This brief covers 9 crystals that contain tantalum. For each, it gives maximum zone-centre phonon frequency without LO shift, density, mean nearest-neighbour distance and formation energy. The values come from SevenNet-0 calculations run in SevenNet 0.13.0.

```
crystal                max. phonon at Γ, no LO shift (cm⁻¹)  density (g/cm³)  mean nearest-neighbour distance (Å)  formation energy (eV/atom)
LaTaSn2O6 (Pmm2)                                        832            6.179                                2.049                      -2.275
TaNb5N6 (Imm2)                                          588            9.120                                2.232                      -0.997
TaVCN (R-3m)                                            535           10.665                                2.140                      -0.791
ScTaGa2As2 (F222)                                       264            8.307                                2.716                      -0.424
TaNiSi (half-Heusler)                                   264            9.954                                2.439                      -0.421
TaMoC2 (P4/mmm)                                         432           11.436                                2.213                      -0.257
Ta3Mo2 (R-3m)                                           161           14.171                                2.765                      -0.239
TaNbW2 (Pmmm)                                           189           15.547                                2.808                      -0.146
Ta3NbCr2C6 (P3)                                         736            9.898                                2.050                       0.026
```

The highest maximum zone-centre phonon frequency without LO shift belongs to LaTaSn2O6, at 832 cm⁻¹. The lowest belongs to Ta3Mo2, at 161 cm⁻¹. The mean nearest-neighbour distance and the maximum zone-centre phonon frequency without LO shift tend to move in opposite directions. Crystals with a larger mean nearest-neighbour distance mostly have a lower maximum zone-centre phonon frequency without LO shift. The trend fails for TaNb5N6 and TaVCN. By mean nearest-neighbour distance, TaNb5N6 is ahead: 2.232 Å against 2.140 Å. By maximum zone-centre phonon frequency without LO shift, the result is higher for TaNb5N6: 588 cm⁻¹ against 535 cm⁻¹.